## Calculated Poisson's ratio, shear modulus and volume per atom for crystals of three elements

Calculations with PBEsol in the unnamed code provide the Poisson's ratio, shear modulus and volume per atom of the 12 crystals of three elements compiled below.

| crystal | structure | Poisson's ratio | shear modulus (GPa) | volume per atom (Å³) |
|---|---|---|---|---|
| MnCoF6 | R-3 | 0.078 | 34.82 | 12.07 |
| Ta2MoC3 | P-3m1 | 0.248 | 210.65 | 10.68 |
| NaSbTe2 | R-3m | 0.262 | 17.57 | 30.89 |
| AlFe2Sn | Heusler | 0.279 | 96.94 | 12.97 |
| Ga3In5Sb8 | I-4m2 | 0.290 | 22.05 | 32.34 |
| Cr2Pd3Pt5 | Pm | 0.291 | 88.38 | 14.36 |
| TiAl2Rh | P3m1 | 0.293 | 59.64 | 15.18 |
| Cd3Se2S | Immm | 0.305 | 33.46 | 21.40 |
| MgSiAs2 | I-42d | 0.310 | 27.03 | 23.30 |
| NiPt2Sn | P4/mmm | 0.333 | 81.38 | 14.96 |
| TiTaMo2 | P2/m | 0.366 | 62.73 | 15.91 |
| VPtSi | half-Heusler | 0.385 | 45.09 | 15.27 |

A higher shear modulus generally goes with a smaller volume per atom in this set. NiPt2Sn and MnCoF6 run counter to this trend. The shear modulus is 81.38 GPa for NiPt2Sn and 34.82 GPa for MnCoF6, whereas the volume per atom is 14.96 Å³ and 12.07 Å³, so that the volume per atom of NiPt2Sn is larger despite its higher shear modulus. The volume per atom ranges from 10.68 Å³ for Ta2MoC3 to 32.34 Å³ for Ga3In5Sb8.